## Crystals of three elements: formation energy, volume per atom and band gap

The formation energy, volume per atom and band gap shown below were computed for 8 crystals of three elements using TPSS in VASP. The column for mean atomic mass is derived from the chemical formula rather than from the calculations.

| crystal | structure | formation energy (eV/atom) | volume per atom (Å³) | band gap (eV) | mean atomic mass (u) |
|---|---|---|---|---|---|
| HfZnO3 | R3c | −2.683 | 11.6 | 3.571 | 58 |
| Zr2TiN3 | P-3m1 | −1.803 | 11.3 | 0.000 | 45 |
| Ti4CN3 | Pm-3m | −1.650 | 9.7 | 0.000 | 31 |
| Hf3Si3N8 | R3 | −1.190 | 11.7 | 2.822 | 52 |
| RbHgBr3 | cubic perovskite | −1.036 | 35.9 | 0.000 | 105 |
| YInN2 | R3m | −0.681 | 17.2 | 0.611 | 58 |
| NbFeSb | half-Heusler | −0.320 | 17.3 | 0.596 | 90 |
| MgCuSn | half-Heusler | −0.153 | 19.8 | 0.000 | 69 |

The volume per atom ranges from 9.7 Å³ for Ti4CN3 to 35.9 Å³ for RbHgBr3. Crystals with a higher mean atomic mass tend to have a larger volume per atom as well.

An example of an exception is provided by HfZnO3 and Hf3Si3N8. The mean atomic mass is higher for HfZnO3 (58 u) than for Hf3Si3N8 (52 u), but the volume per atom is smaller for HfZnO3, at 11.6 Å³ against 11.7 Å³. The 4 crystals that contain nitrogen have a mean volume per atom of 12.5 Å³, compared with 21.1 Å³ for the rest.